The table lists the band gap and electron affinity of 6 films that contain silicon, calculated with vdW-DF-C09 in SIESTA 5.4.2. The geometries come from an earlier relaxation with PBEsol.

```
crystal          crystal structure                     film  band gap (eV)  electron affinity (eV)
MgSiO3(100)                      –   12 Å, O at the surface          4.529                    3.29
SiGeO4(100)                P-42_1m                    6.5 Å          2.875                    5.62
Mg2Si2SO5(100)                   –   12 Å, S at the surface          2.525                    3.38
Si3N4(0001)                 P6_3/m                    4.4 Å          1.192                    4.69
Mg2Si2SeO5(100)                  –  12 Å, Se at the surface          0.835                    3.32
ZnSiBiAs(11-20)                R3m                    4.2 Å          0.780                    4.09
```

The largest electron affinity in the table belongs to SiGeO4(100) (5.62 eV), the smallest to MgSiO3(100) (3.29 eV). The data give no clear trend of electron affinity with band gap. Dividing the table by whether the crystals contain magnesium gives 3 crystals with a mean electron affinity of 3.33 eV and a remainder with a mean of 4.80 eV.